Below, Young's modulus, mean nearest-neighbour distance and bulk modulus for 11 crystals of four elements. All of it was calculated in UPET at the PET-MAD-S 1.6 level. Calculations of this kind cannot show whether each of these crystals can be made, and some of them exist only on paper.

```
crystal             Young's modulus (GPa)  mean nearest-neighbour distance (Å)  bulk modulus (GPa)
GaBAsN (R3m)                          241                                 1.79               142.0
CaPdBN (P4/nmm)                       164                                 1.84               121.1
Li2Pt3SN8 (R-3m)                      169                                 1.90               154.2
ZnPdIr2B2 (Cc)                        190                                 2.17               215.7
CsRbHfF6 (P3m1)                        34                                 2.23                27.4
MgBe4Se4S (Imm2)                      109                                 2.25                72.4
ZnCu2GeSe4 (Aem2)                      70                                 2.40                62.4
Al2In4AsP5 (Pmm2)                      88                                 2.48                67.7
Ti3W2MoSi3 (I4mm)                     181                                 2.64               159.6
NaLiGa2Te4 (I-4)                       27                                 2.70                26.9
K3NaAl2In2 (P-4m2)                     24                                 3.27                22.9
```

A larger mean nearest-neighbour distance usually comes with a lower Young's modulus here, with some exceptions. Ti3W2MoSi3 breaks this: its mean nearest-neighbour distance is larger than that of CsRbHfF6, 2.64 Å against 2.23 Å, yet its Young's modulus is higher, 181 GPa against 34 GPa. K3NaAl2In2 has the largest mean nearest-neighbour distance in the table, 3.27 Å, while GaBAsN has the smallest, 1.79 Å.